### Values of formation energy, volume per atom and density for crystals that contain nitrogen

Calculations with PBE, performed in the unnamed code, provide the formation energy, volume per atom and density of the 10 crystals that contain nitrogen shown below. No calculation is involved in the mean atomic mass, which is obtained from the formula of each crystal.

```json
[
  {"crystal": "Hf5C2N3 (R-3m)", "formation energy (eV/atom)": -1.4438, "volume per atom (Å³)": 12.1, "density (g/cm³)": 13.14, "mean atomic mass (u)": 95.85},
  {"crystal": "Zr2Hf2CN3 (Cmmm)", "formation energy (eV/atom)": -1.5561, "volume per atom (Å³)": 12.2, "density (g/cm³)": 10.12, "mean atomic mass (u)": 74.18},
  {"crystal": "TaMo5N6 (Cm)", "formation energy (eV/atom)": -0.4407, "volume per atom (Å³)": 10.3, "density (g/cm³)": 9.99, "mean atomic mass (u)": 62.06},
  {"crystal": "Li2Pt3SN8 (R-3m)", "formation energy (eV/atom)": 0.7006, "volume per atom (Å³)": 11.1, "density (g/cm³)": 7.93, "mean atomic mass (u)": 53.09},
  {"crystal": "TiNb5N6 (P-3m1)", "formation energy (eV/atom)": -1.0856, "volume per atom (Å³)": 10.6, "density (g/cm³)": 7.78, "mean atomic mass (u)": 49.70},
  {"crystal": "Al2In6SbN7 (Cm)", "formation energy (eV/atom)": 0.0138, "volume per atom (Å³)": 16.5, "density (g/cm³)": 6.06, "mean atomic mass (u)": 60.17},
  {"crystal": "AlIn2SbN4 (I-4)", "formation energy (eV/atom)": 0.0491, "volume per atom (Å³)": 15.3, "density (g/cm³)": 5.91, "mean atomic mass (u)": 54.30},
  {"crystal": "Y2AlN3 (C2/m)", "formation energy (eV/atom)": -1.2393, "volume per atom (Å³)": 13.2, "density (g/cm³)": 5.19, "mean atomic mass (u)": 41.14},
  {"crystal": "CaTiN2 (P-6m2)", "formation energy (eV/atom)": -0.8686, "volume per atom (Å³)": 13.9, "density (g/cm³)": 3.47, "mean atomic mass (u)": 28.99},
  {"crystal": "ScBN2 (Cm)", "formation energy (eV/atom)": -0.6932, "volume per atom (Å³)": 10.4, "density (g/cm³)": 3.34, "mean atomic mass (u)": 20.95}
]
```

The largest volume per atom belongs to Al2In6SbN7 (16.5 Å³), the smallest to TaMo5N6 (10.3 Å³). The volume per atom and the density of these crystals show no evident connection. Density equals the mean atomic mass divided by the volume per atom. With mass in u and volume in Å³, multiplying by 1.6605 gives the density in g/cm³. Averaged over the 3 crystals that contain aluminium, the volume per atom is 15.0 Å³. The remaining crystals give a mean of 11.5 Å³. In terms of volume per atom, TaMo5N6 (10.3 Å³) and ScBN2 (10.4 Å³) are almost indistinguishable. Their density, however, is 9.99 g/cm³ and 3.34 g/cm³ respectively. Measured volumes are usually a little smaller than those from PBE, so its densities are slightly too low.